The distance to the site's neighbours, change in volume per atom and maximum atomic spin moment of 8 point defects in crystals that contain antimony were calculated with PBE, using the unnamed plane-wave code, and are collected in the table.

| crystal | crystal structure | defect | mean distance to neighbours (Å) | change in volume (%) | max. spin moment of an atom (μB) |
|---|---|---|---|---|---|
| CrSb2 | Pnnm | Si-doped, cell of 24 atoms | 2.61 | -2.7 | 2.91 |
| FeSb3 | Im-3 | Ge-doped, cell of 32 atoms | 2.33 | -0.6 | 1.10 |
| NiSbO3 | R3 | N-doped, cell of 40 atoms | 2.07 | -0.5 | 1.45 |
| LaCrSb3 | Pbcm | 12.5% V | 2.82 | 0.1 | 2.61 |
| Ba2LaSbO6 | R-3 | N-doped, cell of 40 atoms | 2.06 | 0.5 | 0.60 |
| ZnSb2O4 | P4_2/mbc | Mn-doped, cell of 28 atoms | 2.17 | 0.9 | 4.05 |
| K2Al2Sb2O7 | P-3m1 | Sn-doped, cell of 26 atoms | 1.98 | 1.1 | 0.11 |
| CaSb2O6 | P-31m | 16.7% N | 2.09 | 1.9 | 0.68 |

A larger distance to the site's neighbours generally goes with a larger maximum atomic spin moment in this set. The tendency does not hold for LaCrSb3 with 12.5% V relative to Mn-doped ZnSb2O4: with 2.82 Å against 2.17 Å, LaCrSb3 with 12.5% V has the larger distance to the site's neighbours, but its maximum atomic spin moment of 2.61 μB is smaller than that of Mn-doped ZnSb2O4, 4.05 μB. The 5 crystals that contain oxygen have a mean distance to the site's neighbours of 2.07 Å, the others one of 2.59 Å. The smallest distance to the site's neighbours in the table is that of Sn-doped K2Al2Sb2O7 (1.98 Å), and the largest distance to the site's neighbours is that of LaCrSb3 with 12.5% V (2.82 Å).